Point defects in crystals that contain magnesium: gap between filled and empty levels, maximum shift of a host atom and outward shift of the neighbours

The table below lists the gap between filled and empty levels, maximum shift of a host atom and outward shift of the neighbours of 17 point defects in crystals that contain magnesium, all calculated with PBEsol in VASP.

| crystal | crystal structure | defect | gap between filled and empty levels (eV) | max. shift of a host atom (Å) | mean outward shift of neighbours (Å) |
|---|---|---|---|---|---|
| Li2MgSi | P-43m | Li vacancy (site 2 of 3), cell of 31 atoms | 0.00 | 0.78 | -0.38 |
| MgCd2SeS2 | Cm | Se vacancy, −2.4% biaxial strain in the (11-20) plane, cell of 23 atoms | 1.22 | 0.60 | -0.33 |
| Mg2Zn4Te3S3 | P3m1 | S-on-Te antisite (site 2 of 3), cell of 36 atoms | 0.73 | 0.32 | -0.24 |
| MgS | wurtzite | S vacancy, +1.6% biaxial strain in the (0001) plane, cell of 35 atoms | 2.00 | 0.27 | -0.20 |
| Mg3TeSe2 | P-3m1 | Se-on-Te antisite, cell of 54 atoms | 0.57 | 0.12 | -0.12 |
| MgCdF4 | P4/mmm | Mg-on-Cd antisite, cell of 24 atoms | 3.86 | 0.11 | -0.11 |
| Mg2Zn3O5 | Imm2 | O vacancy (site 1 of 3), cell of 29 atoms | 1.65 | 0.25 | -0.10 |
| SrMg2Bi2 | P-3m1 | Mg vacancy, cell of 29 atoms | 0.00 | 0.12 | -0.07 |
| MgBe2As2 | P-3m1 | Be vacancy, cell of 44 atoms | 0.00 | 0.12 | 0.02 |
| MgZnRh4O8 | F-43m | Mg-on-Rh antisite, cell of 28 atoms | 0.00 | 0.07 | 0.04 |
| Mg4ZnCdAs4 | P1 | Cd-on-As antisite (next to 1 Cd, 4 Mg and 2 Zn), cell of 30 atoms | 0.00 | 0.29 | 0.05 |
| Mg4TeSe3 | Cm | Se-on-Mg antisite (site 2 of 4), cell of 32 atoms | 1.19 | 0.26 | 0.06 |
| MgZnGe2O6 | R3 | Ge-on-Mg antisite, cell of 40 atoms | 1.43 | 0.12 | 0.10 |
| MgZn2Cd2S5 | R3m | Cd-on-Zn antisite (site 1 of 2), cell of 30 atoms | 1.54 | 0.17 | 0.15 |
| MgZn4O5 | I-4 | Zn vacancy, cell of 29 atoms | 0.00 | 0.22 | 0.21 |
| MgSc2S4 | spinel | Sc vacancy, cell of 27 atoms | 0.00 | 0.86 | 0.22 |
| MgO | wurtzite | Mg vacancy, cell of 35 atoms | 0.00 | 0.32 | 0.23 |

The maximum shift of a host atom ranges from 0.07 Å for the Mg-on-Rh antisite in MgZnRh4O8 up to 0.86 Å for the Sc vacancy in MgSc2S4. If we sort the crystals by maximum shift of a host atom, the gap between filled and empty levels values come out in no recognisable order. Splitting the table helps here. The 5 crystals that contain sulfur average 0.44 Å in maximum shift of a host atom, while the rest average 0.23 Å.